Computed densities of states near the Fermi level of crystals of space group Immm

The table lists 11 crystals of space group Immm with their densities of states near the Fermi level, calculated with SCAN in VASP 6.6.1. A relaxation with PBEsol preceded these calculations and fixed the structures. The formula alone fixes the mean atomic mass, so this column is not a calculated result.

\begin{tabular}{lrr}
\hline
crystal & DOS within 0.2 eV of the Fermi level (states/eV per atom) & mean atomic mass (u) \\
\hline
Co2NiSi6 & 0.20 & 38.34 \\
Ca2Hf2SnCl5 & 0.28 & 73.31 \\
Hf3CN2 & 0.24 & 95.92 \\
TaNb2C3 & 0.31 & 67.13 \\
AlW2N3 & 0.25 & 72.78 \\
CoP4 & 0.44 & 36.57 \\
TaNb2N3 & 0.42 & 68.13 \\
PtRu2 & 0.71 & 132.41 \\
Mn2ZnS3 & 0.17 & 45.24 \\
Ti3CN2 & 0.34 & 30.60 \\
Cr3CN2 & 0.55 & 32.67 \\
\hline
\end{tabular}

The density of states near the Fermi level ranges from 0.17 states/eV per atom for Mn2ZnS3 to 0.71 states/eV per atom for PtRu2. Sorting the crystals by density of states near the Fermi level gives no clear pattern in their mean atomic mass.